## Calculated formation energy, maximum atomic spin moment and lattice parameter a: crystals of space group P6_3cm

Calculated formation energy, maximum atomic spin moment and lattice parameter a are given here for 7 crystals of space group P6_3cm. The method is PBE, and the program is VASP 6.6.1. Mean atomic masses come from the chemical formula alone.

| crystal | formation energy (eV/atom) | max. spin moment of an atom (μB) | a (Å) | mean atomic mass (u) |
|---|---|---|---|---|
| Mg2MnNi | 0.037 | 3.52 | 7.65 | 40.56 |
| Mg2MnCo | 0.174 | 3.32 | 7.58 | 40.62 |
| Li8CoO6 | -1.719 | 2.98 | 5.53 | 14.03 |
| Li8CoS6 | -1.025 | 2.40 | 6.79 | 20.45 |
| Y2InFe | -0.131 | 1.78 | 8.11 | 87.12 |
| Sc2ZnNi | -0.340 | 0.00 | 7.33 | 53.50 |
| Mg2ScNi | -0.181 | 0.00 | 7.91 | 38.06 |

Crystals with a larger lattice parameter a mostly have a higher formation energy as well. The rule has exceptions. The tendency fails for Y2InFe and Mg2MnCo. The lattice parameter a is 8.11 Å for Y2InFe and 7.58 Å for Mg2MnCo. The formation energy is -0.131 eV/atom for Y2InFe and 0.174 eV/atom for Mg2MnCo, so that of Y2InFe is lower. At 8.11 Å, Y2InFe has the largest lattice parameter a in the table. At the other end stands Li8CoO6, with 5.53 Å.